**Calculated change in volume per atom, substitution energy and density of states near the Fermi level for a set of point defects in crystals that contain cobalt**

VASP calculations with BEEF-vdW give the change in volume per atom, substitution energy and density of states near the Fermi level of the 7 point defects in crystals that contain cobalt listed here.

```
crystal,crystal structure,defect,change in volume (%),substitution energy (eV),DOS within 0.4 eV of the Fermi level (states/eV per atom)
AlCo,CsCl type,"Ge-doped, cell of 32 atoms",0.2,1.099,0.594
AlCo2Si2,P-3m1,"Ge-doped, cell of 45 atoms",0.6,0.721,0.358
Co5NiS8,F-43m,"Cu-doped, cell of 56 atoms",0.5,0.232,0.674
MnAlCo2,Heusler,"Ir-doped, cell of 32 atoms",1.5,-0.493,0.747
CoSi2,fluorite,"In-doped, cell of 48 atoms",3.4,4.061,0.336
NbAlCo2,Heusler,"Fe-doped, cell of 32 atoms",-0.1,0.224,0.427
V3Co,Pm-3n,"Cu-doped, cell of 32 atoms",0.5,1.039,1.188
```

The change in volume per atom appears unrelated to the density of states near the Fermi level within this set. The change in volume per atom ranges from -0.1 % for Fe-doped NbAlCo2 to 3.4 % for In-doped CoSi2. Only neutral defects are considered, with atoms exchanged with the pure elements.